Here we list minimum direct gap, electron affinity and ionisation energy for 6 films that contain silicon. The calculations used PBE+rVV10L and were run in VASP 6.6.1. The crystal structures were relaxed with PBE before these calculations.

```
crystal         crystal structure              film  minimum direct gap (eV)  electron affinity (eV)  ionisation energy (eV)
Si3Ge4C(11-20)               P3m1             9.5 Å                     0.30                    4.49                     4.7
SnGeSiC(11-20)               P3m1             7.5 Å                     0.15                    4.44                     4.6
Si2Ge(010)                   Imm2  17.7 Å, H-capped                     0.81                    3.79                     4.5
SiGe(110)             zinc blende  15.8 Å, H-capped                     0.87                    3.61                     4.5
ZrSiO4(001)                I4_1/a            13.3 Å                     4.09                    3.44                     7.4
SiC(10-10)               wurtzite   5.4 Å, H-capped                     3.44                    1.68                     5.1
```

In most cases, the electron affinity is smaller where the minimum direct gap is larger. This is a tendency, not a rule. One exception is Si3Ge4C(11-20). It has a larger minimum direct gap than SnGeSiC(11-20) (0.30 eV against 0.15 eV), but its electron affinity is larger (4.49 eV against 4.44 eV). ZrSiO4(001) has the largest minimum direct gap in the table, 4.09 eV. SnGeSiC(11-20) has the smallest minimum direct gap, 0.15 eV.